For 7 films with (110) faces that contain tungsten we tabulate the mean nearest-neighbour distance and surface energy. These are computed results, obtained with PBEsol using VASP 6.6.1.

```
crystal         crystal structure    film  mean nearest-neighbour distance (Å)  surface energy (J/m²)
TiW6(110)                    C2/m  13.0 Å                               2.6394                  3.782
W(110)                        bcc   6.7 Å                               2.6755                  3.667
WMo6(110)                    C2/m   8.6 Å                               2.5879                  3.373
TaVWSi6(110)                 I4mm   4.5 Å                               2.4953                  2.293
TiCuRuW(110)                 P4mm   4.4 Å                               2.5514                  2.080
TiTa2W2C5(110)             I4/mmm   8.8 Å                               2.0855                  1.612
WSnTe2S2(110)                Imm2  10.7 Å                               2.5128                  0.239
```

As a general trend, a crystal with a larger mean nearest-neighbour distance tends to have a higher surface energy too. Compare W(110) with TiW6(110). The mean nearest-neighbour distance is 2.6755 Å for W(110) and 2.6394 Å for TiW6(110), so W(110) has the larger mean nearest-neighbour distance, but its surface energy is lower: 3.667 J/m² against 3.782 J/m². The mean nearest-neighbour distance hardly separates TaVWSi6(110) (2.4953 Å) from WSnTe2S2(110) (2.5128 Å). The surface energy, by contrast, does: 2.293 J/m² against 0.239 J/m².